**Computed volume per atom, density and formation energy, crystals that contain zirconium**

The table gives volume per atom, density and formation energy for 7 crystals that contain zirconium, calculated with PET-OMAD-S in UPET. Unlike the other columns, mean atomic mass follows from the formula alone.

<table>
<tr><th>crystal</th><th>structure</th><th>mean atomic mass (u)</th><th>volume per atom (Å³)</th><th>density (g/cm³)</th><th>formation energy (eV/atom)</th></tr>
<tr><td>ScZrBC2</td><td>Cmcm</td><td>34.20</td><td>11.53</td><td>4.9</td><td>-0.689</td></tr>
<tr><td>ZrSi3Ge3C</td><td>P3m1</td><td>50.67</td><td>19.64</td><td>4.3</td><td>0.000</td></tr>
<tr><td>ZrTiCN</td><td>P4/mmm</td><td>41.28</td><td>10.98</td><td>6.2</td><td>-1.443</td></tr>
<tr><td>ZrHfW2Mo2</td><td>Imm2</td><td>138.22</td><td>17.85</td><td>12.9</td><td>-0.145</td></tr>
<tr><td>ZrHfC2</td><td>Cm</td><td>73.43</td><td>12.49</td><td>9.8</td><td>-0.970</td></tr>
<tr><td>ZrHfSi2</td><td>P2_1/m</td><td>81.47</td><td>17.00</td><td>8.0</td><td>-0.964</td></tr>
<tr><td>Zr2Ge2SeS</td><td>P4mm</td><td>73.12</td><td>17.97</td><td>6.8</td><td>-1.203</td></tr>
</table>

The mean atomic mass and the density broadly rise together in this table. One exception: ZrSi3Ge3C has a higher mean atomic mass than ScZrBC2, 50.67 u against 34.20 u, but a lower density, 4.3 g/cm³ against 4.9 g/cm³. More room per atom makes ZrSi3Ge3C less dense than ScZrBC2: 19.64 Å³, compared with 11.53 Å³. That outweighs the greater mean atomic mass of ZrSi3Ge3C, since density is mean atomic mass divided by volume per atom. The lowest density is that of ZrSi3Ge3C, 4.3 g/cm³. The highest is that of ZrHfW2Mo2, 12.9 g/cm³. Some of these crystals exist only on paper. Calculations of this sort do not show whether they can all be made.